Each row of the table is one of 11 boron interstitials. The columns hold maximum shift of a host atom and density of states near the Fermi level, and these were computed in the unnamed code with r2SCAN.

```
crystal      crystal structure                                                                      defect  max. shift of a host atom (Å)  DOS within 0.4 eV of the Fermi level (states/eV per atom)
Be                         hcp                                            B interstitial, cell of 73 atoms                           0.44                                                      0.077
YB6                      Pm-3m                                            B interstitial, cell of 29 atoms                           0.56                                                      0.092
LaAu                      Cmcm   B interstitial, −0.5% biaxial strain in the (001) plane, cell of 25 atoms                           0.16                                                      0.752
AlNi7                    Fm-3m                                            B interstitial, cell of 33 atoms                           0.33                                                      0.877
ScZnSi                   P-6m2                                            B interstitial, cell of 37 atoms                           0.32                                                      0.414
Ru                         fcc                                            B interstitial, cell of 37 atoms                           0.15                                                      0.985
Co2Ni2Si7Ge               Fmm2                                            B interstitial, cell of 25 atoms                           0.48                                                      0.192
LiHg3                 P6_3/mmc  B interstitial, +1.2% biaxial strain in the (0001) plane, cell of 25 atoms                           0.18                                                      0.290
ZrNb3B8                 P6/mmm                                            B interstitial, cell of 25 atoms                           0.27                                                      0.277
In3Ni2                   P-3m1                                            B interstitial, cell of 31 atoms                           0.33                                                      0.286
Mo3B2                   P4/mbm                                            B interstitial, cell of 31 atoms                           0.38                                                      0.493
```

The maximum shift of a host atom and the density of states near the Fermi level tend to move in opposite directions. A crystal with a larger maximum shift of a host atom usually has a lower density of states near the Fermi level. The B interstitial in Mo3B2 and the B interstitial in ZrNb3B8 go against this tendency. The B interstitial in Mo3B2 has the larger maximum shift of a host atom of the two (0.38 Å and 0.27 Å), but its density of states near the Fermi level of 0.493 states/eV per atom is higher than that of the B interstitial in ZrNb3B8, which is 0.277 states/eV per atom.